The following table holds calculated values. It gives the minimum direct gaps for 14 crystals of space group Pm. The calculations used rev-vdW-DF2 in Quantum ESPRESSO. Mean atomic mass comes directly from the formula. The calculations do not produce it.

| crystal | minimum direct gap (eV) | mean atomic mass (u) |
|---|---|---|
| Ag2C2SN2O | 2.32 | 39.5 |
| GeBiSbTe4 | 0.33 | 130.5 |
| ZrPtSe2S2 | 0.60 | 84.7 |
| Ga4In4Se7S | 0.41 | 82.7 |
| Ge2Pb2TeSe3 | 0.59 | 115.5 |
| WMoTe3Se | 0.87 | 123.6 |
| Pb8Te2Se3S3 | 0.36 | 140.4 |
| Ge3SnO4 | 1.67 | 50.1 |
| SnPb7Se6S2 | 0.20 | 131.7 |
| Ge8Te2Se3S3 | 0.38 | 73.1 |
| Ge6Sn2Se5S3 | 0.83 | 72.8 |
| AlB5P6 | 0.56 | 22.2 |
| Pb8TeSe5S2 | 0.28 | 140.3 |
| Sn8Te2Se3S3 | 0.53 | 96.1 |

Crystals with a larger minimum direct gap mostly have a lower mean atomic mass. Compare WMoTe3Se with Ge8Te2Se3S3. The minimum direct gap is larger for WMoTe3Se (0.87 eV against 0.38 eV). The mean atomic mass is higher for WMoTe3Se (123.6 u against 73.1 u). This runs against the tendency. Ag2C2SN2O has the largest minimum direct gap in the table, at 2.32 eV. SnPb7Se6S2 has the smallest, at 0.20 eV.